# Calculated lattice parameter c and minimum direct gap for crystals of space group I-42m that contain oxygen

Below are lattice parameter c and minimum direct gap of 10 crystals of space group I-42m that contain oxygen. All values come from PBE calculations run in the unnamed code. Caveat: the calculations say nothing on whether all these crystals can be made, and some are paper crystals only.

```
crystal     c (Å)  minimum direct gap (eV)
ZrHf3O8    10.538                    4.521
Hf3SnO8    10.615                    3.712
Zr3TiO8    10.561                    3.477
SrZr2PbO6   8.419                    3.404
YScAl2O6    7.341                    3.037
SrCaTi2O6   7.882                    2.186
SrCaSn2O6   8.279                    1.803
Be3HgO4     8.034                    1.783
MgZn3O4     9.226                    1.300
TiTa2SnO8  11.423                    0.753
```

The minimum direct gap ranges from 0.753 eV for TiTa2SnO8 to 4.521 eV for ZrHf3O8. No clear link between the minimum direct gap and the lattice parameter c is visible here.